Change in volume per atom and distance to the site's neighbours in point defects in crystals that contain palladium, calculated values

Listed below are 17 point defects in crystals that contain palladium with their change in volume per atom and distance to the site's neighbours, all calculated in GPAW with PBEsol.

| crystal | crystal structure | defect | change in volume (%) | mean distance to neighbours (Å) |
|---|---|---|---|---|
| Pd | fcc | 12.5% Ag | 1.6 | 2.757 |
| SrPd2Ge2 | I4/mmm | Ta-doped, cell of 25 atoms | -4.1 | 3.345 |
| NiPdSiGe | Pmm2 | 25% Cu | 1.3 | 2.646 |
| Pd2SiGe | Pmc2_1 | 25% Bi | 5.2 | 2.802 |
| PdPtTeS | Pmm2 | 25% Bi | 4.5 | 2.836 |
| Co3PdSi4 | R3 | 25% Ga | 2.8 | 2.631 |
| SrPd5 | P6/mmm | 25% La | -0.2 | 3.316 |
| AgAu2Pd | P2/m | 25% Mg | -0.8 | 2.844 |
| TiNi2PdSi4 | Pm | 25% Al | 1.4 | 2.661 |
| ZrTiPd2Si4 | Pm | 25% Ge | 2.8 | 2.705 |
| Co2NiPdGe4 | Pm | 25% Cu | 1.3 | 2.447 |
| Cu3Pd | R-3m | 25% Zn, −1% biaxial strain in the (111) plane | -0.6 | 2.557 |
| PdPtS2 | Pmm2 | Bi-doped, cell of 32 atoms | 3.2 | 2.666 |
| Lu2InPd2 | P4/mbm | 25% Cu | -1.2 | 2.844 |
| NiPdGe | P4/nmm | 25% Co | -0.2 | 2.420 |
| CoPdO2 | R-3m | 25% Cu | -1.0 | 1.931 |
| Zr2TiPdSi4 | Pm | 6.25% Ga | 0.4 | 2.689 |

The largest change in volume per atom is found for Pd2SiGe with 25% Bi and the smallest for Ta-doped SrPd2Ge2, with 5.2 % and -4.1 %. The change in volume per atom and the distance to the site's neighbours vary here without a clear connection.